Calculated formation energies for crystals that contain tungsten

Using PBEsol in GPAW, we calculated the formation energies of 8 crystals that contain tungsten, which the table below summarizes. No calculation enters the mean atomic mass, which is fixed by the chemical formula.

```
crystal	structure	mean atomic mass (u)	formation energy (eV/atom)
W3MoO12	P4/mmm	52	-2.09
Hf3Ti2WN6	Pm	75	-1.59
ZrW2MoN4	P2/m	76	-0.76
Ti2Al12WMo	P4/mmm	44	-0.32
NbW2Ge6	C222	100	-0.14
Ta3WMo2	Amm2	153	-0.09
MnW	R-3m	119	0.38
In2WB2	Imm2	87	0.49
```

Values of the formation energy lie between −2.09 eV/atom, for W3MoO12, and 0.49 eV/atom, for In2WB2. The formation energy mostly increases together with the mean atomic mass. The trend does not hold for Hf3Ti2WN6 and Ti2Al12WMo. Although the mean atomic mass of Hf3Ti2WN6 is higher (75 u compared with 44 u), its formation energy is lower, at −1.59 eV/atom against −0.32 eV/atom.